The values of net spin moment per atom, density of states near the Fermi level and degree of spin polarisation near the Fermi level shown here for 9 crystals that contain manganese were obtained from calculations with LDA, run in SIESTA. All crystals were first relaxed with PBEsol, and the calculations were then performed on the relaxed structures. The mean atomic mass is not a result of the calculations, but follows directly from the chemical formula.

```
crystal      structure  net moment per atom (μB)  mean atomic mass (u)  DOS within 0.2 eV of the Fermi level (states/eV per atom)  degree of spin polarisation (%)
K2MnCoF6        P4/mmm                      0.77                 30.61                                                       0.55                               71
Na2MnN2          P-3m1                      0.48                 25.79                                                       0.41                               51
Mn3Sn         P6_3/mmc                      1.13                 70.88                                                       1.46                               50
YMnAl           P4/nmm                      0.75                 56.94                                                       0.95                               41
MnCo2Ni5          Cmmm                      1.08                 58.28                                                       1.32                               29
MnAu4             I4/m                      0.81                168.56                                                       0.30                                7
MnFe3CoNi         Amm2                      1.72                 56.68                                                       1.59                                5
MnFe2Co3Ni2       Pmmm                      1.56                 57.60                                                       1.33                                3
NbMnSi2         Pmn2_1                      0.27                 51.00                                                       0.61                                0
```

The largest net spin moment per atom in the table belongs to MnFe3CoNi (1.72 μB), the smallest to NbMnSi2 (0.27 μB). In most pairs of crystals, the one with the larger net spin moment per atom also has the higher density of states near the Fermi level. The comparison of MnAu4 with NbMnSi2 runs against the tendency: the net spin moment per atom of MnAu4 is larger (0.81 μB against 0.27 μB), whereas its density of states near the Fermi level is lower (0.30 states/eV per atom against 0.61 states/eV per atom).